### Films that contain indium: work function and density of states near the Fermi level

This entry lists 6 films that contain indium together with their work function and density of states near the Fermi level, which I obtained from PBEsol calculations in PySCF.

```
crystal         crystal structure                     film  work function (eV)  DOS within 0.2 eV of the Fermi level (states/eV per atom)
LaInRh2Sb(100)               I4mm                    4.4 Å               4.068                                                       0.56
InAgAu(110)          half-Heusler                   11.3 Å               4.447                                                       0.39
Ti3In2(0001)                    –  12 Å, In at the surface               4.252                                                       0.67
InTe(001)               rock salt                   18.5 Å               4.220                                                       0.45
InPt4Sb(010)                 C2/m                    4.0 Å               4.932                                                       0.54
In3Ag2(10-10)               P-3m1                   12.2 Å               4.224                                                       0.47
```

The work function and the density of states near the Fermi level appear unrelated here. The highest density of states near the Fermi level here belongs to Ti3In2(0001), at 0.67 states/eV per atom. At the other end is InAgAu(110), with 0.39 states/eV per atom. The work function hardly differs between Ti3In2(0001) (4.252 eV) and InTe(001) (4.220 eV), while the density of states near the Fermi level does, 0.67 states/eV per atom against 0.45 states/eV per atom.